### Data on crystals that contain hafnium: densities of states near the Fermi level

Listed here are 15 crystals that contain hafnium together with their densities of states near the Fermi level, which were computed with PBEsol using SIESTA. The crystal structures used here had been relaxed beforehand with PBE. Unlike the other columns, the mean atomic mass is derived from the formula rather than calculated.

<table>
<tr><th>crystal</th><th>structure</th><th>mean atomic mass (u)</th><th>DOS within 0.2 eV of the Fermi level (states/eV per atom)</th></tr>
<tr><td>Zr2HfC3</td><td>I4/mmm</td><td>66.2</td><td>0.15</td></tr>
<tr><td>Hf4C3N</td><td>Pm-3m</td><td>95.5</td><td>0.18</td></tr>
<tr><td>Hf5CN4</td><td>R-3m</td><td>96.0</td><td>0.30</td></tr>
<tr><td>HfTi2N3</td><td>P-3m1</td><td>52.7</td><td>0.36</td></tr>
<tr><td>HfTi2N3</td><td>I4/mmm</td><td>52.7</td><td>0.36</td></tr>
<tr><td>HfTa2N3</td><td>P-3m1</td><td>97.1</td><td>0.37</td></tr>
<tr><td>Hf3TiN4</td><td>C2/m</td><td>79.9</td><td>0.37</td></tr>
<tr><td>ZrHf2N2</td><td>R-3m</td><td>95.2</td><td>0.38</td></tr>
<tr><td>HfMoCN</td><td>R3m</td><td>75.1</td><td>0.40</td></tr>
<tr><td>HfTi4N5</td><td>Immm</td><td>44.0</td><td>0.41</td></tr>
<tr><td>HfW2N3</td><td>P-3m1</td><td>98.0</td><td>0.41</td></tr>
<tr><td>HfTi3MoN5</td><td>R3m</td><td>48.8</td><td>0.46</td></tr>
<tr><td>HfZn2AuPd4</td><td>R-3m</td><td>116.5</td><td>0.50</td></tr>
<tr><td>HfTaCN</td><td>Pmm2</td><td>96.4</td><td>0.62</td></tr>
<tr><td>BaHfAl4</td><td>F-43m</td><td>70.6</td><td>0.73</td></tr>
</table>

At one end of the range stands BaHfAl4, whose density of states near the Fermi level of 0.73 states/eV per atom is the highest in the table, and at the other end Zr2HfC3, with 0.15 states/eV per atom. Across these entries, the mean atomic mass does not follow the density of states near the Fermi level in any recognizable way.